Below are r2SCAN values of density, formation energy and volume per atom for 11 crystals of space group P-43m that contain phosphorus, obtained with the unnamed code. Mean atomic masses derive from the chemical formulas, not from the calculations.

| crystal | mean atomic mass (u) | density (g/cm³) | formation energy (eV/atom) | volume per atom (Å³) |
|---|---|---|---|---|
| B4PN3 | 14.53 | 3.29 | −0.594 | 7.33 |
| Al4PN3 | 22.62 | 2.98 | −1.097 | 12.60 |
| Ga4PN3 | 43.99 | 5.47 | −0.394 | 13.36 |
| Ga4P3N | 48.23 | 4.52 | −0.388 | 17.73 |
| In4PN3 | 66.53 | 6.19 | −0.024 | 17.84 |
| Cd4Cu4AsP3 | 72.64 | 6.60 | 0.036 | 18.27 |
| Cu4Sn4AsP3 | 74.74 | 5.93 | 0.380 | 20.92 |
| Ga4SbP3 | 61.70 | 4.61 | −0.387 | 22.23 |
| Zn3Sb2P4 | 62.62 | 4.41 | 0.183 | 23.59 |
| In4SbP3 | 84.25 | 5.01 | −0.298 | 27.94 |
| Y4P2Te3 | 88.93 | 3.98 | −1.019 | 37.14 |

A higher formation energy tends to go with a higher density. Compared with Ga4PN3, Zn3Sb2P4 has a higher formation energy, 0.183 eV/atom against −0.394 eV/atom, but a lower density, 4.41 g/cm³ against 5.47 g/cm³. A further exception is Cu4Sn4AsP3: its formation energy is higher than that of Cd4Cu4AsP3 (0.380 eV/atom vs. 0.036 eV/atom), yet its density is lower (5.93 g/cm³ vs. 6.60 g/cm³). Cu4Sn4AsP3 has the highest formation energy (0.380 eV/atom), Al4PN3 the lowest (−1.097 eV/atom).